**Table of shear modulus and mean nearest-neighbour distance for crystals that contain potassium**

Below are 16 crystals that contain potassium with their shear modulus and mean nearest-neighbour distance. All values are calculated, with MACE-MPA-0 in MACE.

```
crystal	shear modulus (GPa)	mean nearest-neighbour distance (Å)
KLiNb2O6 (R3)	28.5	2.004
K3TaSb2O9 (Cmmm)	104.8	2.175
KCuO (P4/mmm)	18.9	2.180
KYMgN2 (P-4m2)	20.7	2.403
KLaTi2O6 (P4/mmm)	98.1	2.116
KScTi2O6 (Fm-3m)	99.0	2.091
K2TaVO6 (Amm2)	48.3	2.014
RbKNb2O6 (Pma2)	22.1	2.104
K2La2BiSb (Imm2)	13.8	3.365
CsRbKScH6 (F-43m)	12.2	2.332
KLaSb (Imm2)	15.6	3.339
KNa7B4O10 (P1)	21.3	1.746
KEuAl2Au2 (Cm)	16.2	2.821
KBa2BrO6 (Fm-3m)	36.2	2.123
KMgBO3 (P6_3/mmc)	38.8	1.737
K3PCl6 (Fm-3m)	4.8	2.753
```

In most pairs of crystals, the one with the larger mean nearest-neighbour distance has the lower shear modulus. The tendency does not hold for K3TaSb2O9 and KNa7B4O10. The mean nearest-neighbour distance of K3TaSb2O9 is larger (2.175 Å against 1.746 Å), but its shear modulus (104.8 GPa) is higher than that of KNa7B4O10 (21.3 GPa). Of the crystals listed, K2La2BiSb has the largest mean nearest-neighbour distance (3.365 Å) and KMgBO3 the smallest mean nearest-neighbour distance (1.737 Å). A similar mean nearest-neighbour distance does not mean a similar shear modulus here: KScTi2O6 (2.091 Å) and KBa2BrO6 (2.123 Å) have a shear modulus of 99.0 GPa and 36.2 GPa.